Computed density, band gap and mean nearest-neighbour distance of crystals that contain selenium

We compute the density, band gap and mean nearest-neighbour distance of 19 crystals that contain selenium with r2SCAN, using the unnamed code, and collect the results in the table.

| crystal | density (g/cm³) | band gap (eV) | mean nearest-neighbour distance (Å) |
|---|---|---|---|
| Be4SeS3 (P-43m) | 2.9 | 3.116 | 2.131 |
| MgH2SeO5 (C2/c) | 3.2 | 4.559 | 1.465 |
| NaLiSe2 (P6_3/mmc) | 3.5 | 0.765 | 2.681 |
| Mg4Te3Se (Pm) | 3.7 | 2.706 | 2.691 |
| Li2ZnGeTe2Se2 (P1) | 4.4 | 1.702 | 2.488 |
| Sc2SeO2 (I4/mmm) | 4.5 | 1.543 | 2.282 |
| Cd3Se2S (P3m1) | 5.3 | 1.122 | 2.605 |
| LiIn2BiSeS (Imm2) | 5.4 | 0.000 | 2.599 |
| CdSe (zinc blende) | 5.5 | 1.039 | 2.656 |
| Zn3CdTe2Se2 (P3m1) | 5.5 | 0.430 | 2.554 |
| Sb4Te4SeS (Pm) | 5.6 | 0.546 | 2.787 |
| ZnCd8Hg3Se10S2 (P1) | 6.0 | 0.669 | 2.581 |
| Cd2HgSe3 (P3m1) | 6.3 | 0.298 | 2.660 |
| GaGeBiSe4 (I-4m2) | 6.4 | 0.000 | 2.706 |
| Zn4Hg2Te3Se3 (P3m1) | 6.4 | 0.000 | 2.552 |
| Ag4TeSe5 (I4/m) | 7.3 | 0.000 | 2.743 |
| Hg3SeS2 (Imm2) | 7.6 | 0.000 | 2.583 |
| Hg6Te3Se2S (P3m1) | 7.7 | 0.000 | 2.704 |
| Ta4GaTe4Se4 (F-43m) | 8.2 | 0.000 | 2.559 |

Crystals with a higher density mostly have a smaller band gap. One exception involves ZnCd8Hg3Se10S2 and LiIn2BiSeS. The density of ZnCd8Hg3Se10S2 is higher (6.0 g/cm³ against 5.4 g/cm³), but its band gap is larger (0.669 eV against 0.000 eV). At 8.2 g/cm³, the density of Ta4GaTe4Se4 exceeds that of every other crystal here, and at 2.9 g/cm³, the density of Be4SeS3 falls below all the rest. The mean density reaches 6.8 g/cm³ among the 5 crystals that contain mercury and 5.1 g/cm³ among the rest.